Density, effective electron mass, effective hole mass and formation energy for crystals of space group P1 that contain phosphorus: calculated values

For 14 crystals of space group P1 that contain phosphorus, we calculated density, effective electron mass, effective hole mass and formation energy with PBE as implemented in VASP, and the results are collected below.

| crystal | density (g/cm³) | electron mass (mₑ) | hole mass (mₑ) | formation energy (eV/atom) |
|---|---|---|---|---|
| Ga5Sb2AsP2 | 4.9 | 0.03 | 0.07 | -0.2716 |
| AlGaIn6P8 | 4.3 | 0.08 | 0.19 | -0.2820 |
| AlIn5AsP5 | 4.4 | 0.06 | 0.17 | -0.2839 |
| Ga4In4As3P5 | 4.7 | 0.03 | 0.07 | -0.2869 |
| Al2In2SbAs2P | 4.5 | 0.05 | 0.41 | -0.2890 |
| AlGaIn2As2P2 | 4.5 | 0.05 | 0.10 | -0.3242 |
| AlGa2In3AsP5 | 4.3 | 0.08 | 0.16 | -0.3292 |
| Ga5SbAsP3 | 4.6 | 0.05 | 0.13 | -0.3293 |
| Al5GaIn6As2P10 | 3.9 | 0.11 | 0.22 | -0.3839 |
| Al3In3AsP5 | 3.8 | 0.15 | 0.29 | -0.4009 |
| Al5In3As4P4 | 3.9 | 0.11 | 0.22 | -0.4168 |
| Al3InAs2P2 | 3.6 | 0.36 | 0.26 | -0.4623 |
| Al4B2P5N | 2.6 | 0.47 | 0.44 | -0.4955 |
| Li2AsPSe4 | 4.0 | 0.34 | 0.57 | -0.5432 |

If you compare crystals two at a time, the one with the higher density mostly has the smaller effective electron mass. The tendency does not hold for Li2AsPSe4 compared with Al5GaIn6As2P10. Although the density of Li2AsPSe4 is higher, at 4.0 g/cm³ against 3.9 g/cm³, its effective electron mass of 0.34 mₑ is larger than the 0.11 mₑ of Al5GaIn6As2P10. Taking the 3 crystals that contain antimony on their own gives a mean density of 4.7 g/cm³, against 4.0 g/cm³ for the others. The density runs from 2.6 g/cm³ for Al4B2P5N up to 4.9 g/cm³ for Ga5Sb2AsP2.